Using the unnamed code at the LDA level, the minimum optical phonon frequency and elastic constant C11 were worked out for 8 crystals of space group R3, as the table shows.

```
crystal     min. optical phonon at Γ (cm⁻¹)  C11 (GPa)
KNaTaNbO6                              52.1     246.54
ScAlGa2Se6                             72.5     122.49
Si11Sn                                 78.4     176.33
Si11Ge                                 88.1     188.11
ScAlGa2S6                              92.3     154.99
ScAlGaInO6                            153.4     368.76
YAl3O6                                166.2     405.38
ScAlGa2O6                             179.5     393.04
```

The highest minimum optical phonon frequency belonged to ScAlGa2O6 (179.5 cm⁻¹), the lowest to KNaTaNbO6 (52.1 cm⁻¹). Crystals with a higher minimum optical phonon frequency mostly had a higher elastic constant C11 as well. A counterexample came from ScAlGa2S6 and KNaTaNbO6: with 92.3 cm⁻¹ the minimum optical phonon frequency of ScAlGa2S6 was higher than the 52.1 cm⁻¹ of KNaTaNbO6, but its elastic constant C11 of 154.99 GPa was lower than 246.54 GPa.